**The defect formation energy and density of states near the Fermi level of point defects in crystals that contain nitrogen**

In the table I have put together the defect formation energy and density of states near the Fermi level of 13 point defects in crystals that contain nitrogen. I calculated every value myself in the unnamed plane-wave code at the r2SCAN+D3(BJ) level.

```
crystal	crystal structure	defect	defect formation energy (eV)	DOS within 0.4 eV of the Fermi level (states/eV per atom)
Ti3CN2	P-3m1	N vacancy, cell of 23 atoms	3.261	0.353
NbMoN2	P-6m2	Mo-on-Nb antisite, cell of 48 atoms	1.832	0.547
Ta2CN	P3m1	N vacancy, cell of 35 atoms	1.975	0.383
ZrTi4N5	C2/m	Ti vacancy (site 1 of 2), cell of 29 atoms	3.059	0.294
ZrTiInN	P-6m2	In-on-Ti antisite, cell of 32 atoms	3.669	0.444
WN	wurtzite	N vacancy, cell of 35 atoms	1.714	0.624
Nb2WCN2	P3m1	C vacancy, cell of 23 atoms	3.519	0.319
Nb3CN2	P-6m2	C vacancy, cell of 23 atoms	2.154	0.294
Hf3CN2	I4/mmm	N-on-C antisite, cell of 30 atoms	-1.376	0.227
Nb5C2N3	Cm	C interstitial, cell of 31 atoms	1.876	0.258
Sc5N4	R-3m	Sc vacancy (site 1 of 3), cell of 35 atoms	2.534	0.247
ZrTi2N3	I4/mmm	Ti vacancy, cell of 29 atoms	2.727	0.271
TaNb3VN5	P3m1	Nb vacancy (site 1 of 3), cell of 39 atoms	4.168	0.215
```

The defect formation energy and the density of states near the Fermi level do not seem to be related in any clear way here. At the top of the range for density of states near the Fermi level is the N vacancy in WN with 0.624 states/eV per atom, and at the bottom is the Nb vacancy in TaNb3VN5 with 0.215 states/eV per atom.